Computed longitudinal speed of sound and effective hole mass of crystals of three elements

For 10 crystals of three elements, the longitudinal speed of sound and effective hole mass were calculated at the r2SCAN level in VASP 6.6.1. The results are tabulated below.

| crystal | structure | longitudinal speed of sound (km/s) | hole mass (mₑ) |
|---|---|---|---|
| B3P2N | P3m1 | 11.497 | 0.301 |
| GaAlSb2 | P3m1 | 4.512 | 0.125 |
| InAlSb2 | R3m | 4.136 | 0.121 |
| Cd4Se3S | P-43m | 3.755 | 0.255 |
| YSc4N5 | Immm | 9.417 | 0.358 |
| K4CdP2 | R-3m | 3.684 | 2.366 |
| LuNiP | half-Heusler | 4.761 | 0.213 |
| LaPtSb | half-Heusler | 3.700 | 0.069 |
| Ga2InAs3 | I-4m2 | 4.666 | 0.077 |
| Ca3SiS | Imma | 5.548 | 0.775 |

The effective hole mass did not follow the longitudinal speed of sound in any evident way. K4CdP2 and LaPtSb had nearly the same longitudinal speed of sound (3.684 km/s and 3.700 km/s) but clearly different effective hole mass: 2.366 mₑ against 0.069 mₑ.